## Computed change in volume per atom and distance to the site's neighbours for point defects in crystals that contain oxygen

The following table gives calculated values of change in volume per atom and distance to the site's neighbours for 12 point defects in crystals that contain oxygen. The calculations were carried out in MACE at the MACE-MPA-0 level.

```
crystal     crystal structure                      defect  change in volume (%)  mean distance to neighbours (Å)
K3Ta3B2O12              P-62m  Si-doped, cell of 40 atoms                   1.9                             1.57
WMoO6                    P4mm                     8.33% N                   2.6                             1.76
GeO2                     Pbcn  Ni-doped, cell of 24 atoms                   0.7                             1.98
LaAl2BiO6                 R32  Ti-doped, cell of 40 atoms                  -1.2                             2.06
SrZrTeO6                 P312  Hf-doped, cell of 54 atoms                  -0.3                             2.10
BaZrO3                 I4/mcm  Sc-doped, cell of 30 atoms                  -0.2                             2.14
Cu2O                    Pn-3m  In-doped, cell of 48 atoms                   1.6                             2.22
ZrHfTi2O8                Cmm2  Bi-doped, cell of 48 atoms                   2.6                             2.26
Sr2RuO4                I4/mmm                       5% Cl                   4.4                             2.31
YGaO3                  P6_3cm  Pb-doped, cell of 30 atoms                   4.5                             2.32
GaInO3               P6_3/mmc  Se-doped, cell of 30 atoms                   5.3                             2.48
BaSrTi2O6                Pmm2  As-doped, cell of 30 atoms                   9.4                             2.49
```

As a rule, though not without exceptions, the crystals with a larger change in volume per atom are also those with a larger distance to the site's neighbours. An exception to the trend appears when Si-doped K3Ta3B2O12 is compared with Hf-doped SrZrTeO6. The change in volume per atom of Si-doped K3Ta3B2O12, 1.9 %, is larger than that of Hf-doped SrZrTeO6, -0.3 %, and still its distance to the site's neighbours is smaller, 1.57 Å against 2.10 Å. Of all the crystals listed, As-doped BaSrTi2O6 shows the largest change in volume per atom (9.4 %) and Ti-doped LaAl2BiO6 the smallest (-1.2 %).